### Shear modulus, mean nearest-neighbour distance, density and bulk modulus of crystals of space group C222

The table lists the shear modulus, mean nearest-neighbour distance, density and bulk modulus of 17 crystals of space group C222, as calculated with PET-OMat-S in UPET.

```
crystal       shear modulus (GPa)  mean nearest-neighbour distance (Å)  density (g/cm³)  bulk modulus (GPa)
Na4Au3PdPb4                 11.50                                 2.96            9.036                  42
AuPdSn8                     15.60                                 2.85            8.096                  50
Al6BiSbAs4                  33.52                                 2.54            4.202                  57
MgZn4CdSe2S4                25.72                                 2.42            4.163                  59
Al3As2P                     41.58                                 2.43            3.205                  72
Sc2NbVAl4Sb4                47.23                                 2.82            5.809                  83
Si8SnC3                     68.53                                 2.03            3.326                 117
ZrTi3Si4Ge4                 85.63                                 2.61            5.582                 119
Hf3Si2Ge4                   71.13                                 2.71            9.348                 120
ZrTiSi3Ge                   85.76                                 2.63            5.123                 120
Ta2NbGe6                    92.21                                 2.68            9.981                 149
Ti2TaNbSi8                 116.49                                 2.55            5.681                 159
TiTaV2Si8                  121.13                                 2.51            5.624                 167
Lu2Fe3NiB4C2                72.82                                 1.85            8.325                 180
Ti3MoN2                     83.70                                 2.05            5.899                 185
Si8GeSnC10                 163.54                                 1.92            3.991                 191
Hf8C5N                     123.71                                 2.27           12.632                 198
```

Where the shear modulus is higher, the bulk modulus is usually higher too. This does not hold for ZrTiSi3Ge and Lu2Fe3NiB4C2. The shear modulus of ZrTiSi3Ge is higher, 85.76 GPa against 72.82 GPa, while its bulk modulus is lower, 120 GPa against 180 GPa.

The shear modulus ranges from 11.50 GPa for Na4Au3PdPb4 to 163.54 GPa for Si8GeSnC10. For the 7 crystals that contain silicon, the shear modulus averages 101.74 GPa. The remaining crystals average 54.76 GPa. The calculations do not indicate whether each crystal can be made, and some of those listed exist only on paper.